Results for crystals of two elements: Fermi velocity, density of states near the Fermi level and density

This table gives calculated values, not measured ones: the Fermi velocity, density of states near the Fermi level and density of 10 crystals of two elements, obtained with vdW-DF-cx in Quantum ESPRESSO 7.5. Unlike the other columns, the mean atomic mass requires no calculation beyond the formula.

| crystal | mean Fermi velocity (×10⁵ m/s) | DOS within 0.2 eV of the Fermi level (states/eV per atom) | density (g/cm³) | mean atomic mass (u) |
|---|---|---|---|---|
| Ag3Hg (Cu3Au type) | 13.2 | 0.3 | 12.34 | 131 |
| MgAl (P4/mmm) | 11.7 | 0.4 | 2.23 | 26 |
| PdBi (NiAs type) | 8.4 | 0.5 | 11.77 | 158 |
| Li3Hg (Cu3Au type) | 8.2 | 0.4 | 5.20 | 55 |
| YSi2 (P6/mmm) | 6.7 | 0.6 | 4.25 | 48 |
| YGa2 (P6/mmm) | 6.4 | 0.4 | 6.21 | 76 |
| PdTe (NiAs type) | 5.9 | 0.5 | 9.14 | 117 |
| VB2 (P6/mmm) | 4.9 | 0.4 | 5.22 | 24 |
| ZrAl (P4/mmm) | 4.9 | 0.7 | 5.21 | 59 |
| HgPd3 (Cu3Au type) | 3.5 | 1.0 | 13.71 | 130 |

The table shows a tendency for the mean atomic mass to increase along with the density. Counter to this tendency, the mean atomic mass of VB2 (24 u) is lower than that of Li3Hg (55 u), even though the density of VB2 is higher (5.22 g/cm³ vs 5.20 g/cm³). The comparison of HgPd3 with PdBi gives another counterexample. Although HgPd3 has the higher density of the two (13.71 g/cm³ against 11.77 g/cm³), its mean atomic mass is lower than that of PdBi, at 130 u against 158 u. PdBi is less dense than HgPd3 even though its atoms are heavier on average. They occupy more space (22.258 Å³ per atom against 15.736 Å³), and that explains the result.